### Calculated minimum direct gap and effective hole mass of crystals that contain nitrogen

Using VASP and r2SCAN+rVV10, we calculated the minimum direct gap and effective hole mass for 7 crystals that contain nitrogen, and the table shows the results. For the geometry, an earlier relaxation with r2SCAN was used.

```
crystal,structure,minimum direct gap (eV),hole mass (mₑ)
ZrPbN2,R-3m,1.31,0.332
Sc5Al3N8,R-3m,1.94,0.447
YSc2AlN4,Cm,1.71,0.503
CaTiN2,P3m1,2.36,0.711
ScAlIn2N4,I-4m2,1.66,0.834
GaB4N5,R3m,3.38,0.880
Al3B5N8,P3m1,5.83,0.921
```

There is a clear tendency here for a larger minimum direct gap to come with a larger effective hole mass. Sc5Al3N8 and ScAlIn2N4 go against this trend. Sc5Al3N8 has the larger minimum direct gap (1.94 eV against 1.66 eV), yet its effective hole mass is smaller, at 0.447 mₑ against 0.834 mₑ.